Band gap, formation energy, density and volume per atom in crystals that contain gallium, computed values

This table holds the band gap, formation energy, density and volume per atom of 12 crystals that contain gallium. The numbers come from r2SCAN+D4 calculations run in VASP.

```
crystal	structure	band gap (eV)	formation energy (eV/atom)	density (g/cm³)	volume per atom (Å³)
GaS	R3m	1.97	-0.819	3.9	21.68
GaIn3S4	P3m1	1.29	-0.737	4.5	25.27
Ga4Se3S	P3m1	1.53	-0.706	4.8	23.83
AlGaPN	R3m	0.00	-0.648	3.9	14.97
Ga2Se5	C2/m	1.41	-0.462	5.1	25.03
GaIn3Te4	P3m1	0.58	-0.433	5.5	34.83
AlGa4As3N2	R3m	0.00	-0.322	5.3	17.51
AlGa3BiAs3	Amm2	0.00	-0.307	5.6	24.66
GaSb3Te2S4	Cm	0.83	-0.305	5.1	26.40
GaBP2	P-4m2	0.66	-0.282	3.8	15.48
Ga2SbAs	P3m1	0.00	-0.276	5.5	25.48
AlGa4Sb3N2	R3m	0.00	0.047	5.6	20.85
```

Compare the formation energy and band gap columns. Mostly, where the formation energy is higher, the band gap is smaller. Take GaSb3Te2S4 and AlGaPN. The formation energy of GaSb3Te2S4 is higher (-0.305 eV/atom vs. -0.648 eV/atom), but its band gap is larger (0.83 eV vs. 0.00 eV). This goes against the trend.

Group the crystals by whether they contain sulfur. The 4 that do have a mean band gap of 1.41 eV. Those that do not have a mean of 0.33 eV. Compare AlGa3BiAs3 and GaSb3Te2S4. The formation energy is nearly equal (-0.307 eV/atom and -0.305 eV/atom). The band gap, however, is 0.00 eV and 0.83 eV.